For 9 crystals that contain calcium, the volume per atom, minimum direct gap and formation energy were calculated with PBE+D3(BJ) in SIESTA, and the results are collected in the following table.

| crystal | volume per atom (Å³) | minimum direct gap (eV) | formation energy (eV/atom) |
|---|---|---|---|
| CaF2 (Pmc2_1) | 14.125 | 6.621 | -4.0696 |
| CaPbF4 (R-3m) | 15.821 | 4.944 | -3.2645 |
| CaO (rock salt) | 13.786 | 4.002 | -3.2476 |
| Ca2BeF6 (Immm) | 11.990 | 6.197 | -3.4759 |
| Ca2MgF6 (Immm) | 12.591 | 6.772 | -3.8945 |
| CaF2 (rutile) | 15.902 | 6.802 | -4.1906 |
| CaF2 (Pnma) | 12.432 | 7.706 | -4.2545 |
| SrCaF4 (R-3m) | 15.089 | 7.062 | -4.1157 |
| Ca2ZnF6 (Immm) | 12.724 | 5.424 | -3.4849 |

At one end of the range lies CaO, with a formation energy of -3.2476 eV/atom, and at the other end lies CaF2 (Pnma), with a formation energy of -4.2545 eV/atom. A tendency is seen for the formation energy to decrease as the minimum direct gap increases: crystals with a larger minimum direct gap mostly show a lower formation energy. The tendency does not hold for Ca2BeF6 and Ca2ZnF6. Here Ca2BeF6 has the larger minimum direct gap (6.197 eV, against 5.424 eV for Ca2ZnF6), but its formation energy, -3.4759 eV/atom, is higher than the -3.4849 eV/atom found for Ca2ZnF6.